Listed: formation energy, volume per atom, lattice parameter c and Fermi velocity of 9 crystals of the NiAs type, computed with PBE in GPAW.

| crystal | formation energy (eV/atom) | volume per atom (Å³) | c (Å) | mean Fermi velocity (×10⁵ m/s) |
|---|---|---|---|---|
| InBi | 0.0785 | 31.634 | 7.807 | 7.76 |
| InSb | 0.0423 | 29.057 | 7.394 | 8.56 |
| CuBi | 0.0851 | 21.956 | 5.197 | 8.60 |
| CrSb | 0.0965 | 20.350 | 5.857 | 4.66 |
| PtGe | -0.4304 | 17.609 | 5.419 | 7.70 |
| PdS | -0.1719 | 16.535 | 5.763 | 3.64 |
| MnAs | -0.2185 | 16.077 | 5.507 | 3.41 |
| RuSi | -0.3737 | 14.397 | 5.976 | 2.29 |
| TaC | -0.3086 | 11.824 | 5.559 | 4.69 |

A larger volume per atom mostly goes with a higher formation energy here. Compare InBi (volume per atom 31.634 Å³, formation energy 0.0785 eV/atom) with CrSb (volume per atom 20.350 Å³, formation energy 0.0965 eV/atom). InBi has the larger volume per atom, yet the lower formation energy. The highest formation energy is found for CrSb (0.0965 eV/atom), the lowest for PtGe (-0.4304 eV/atom).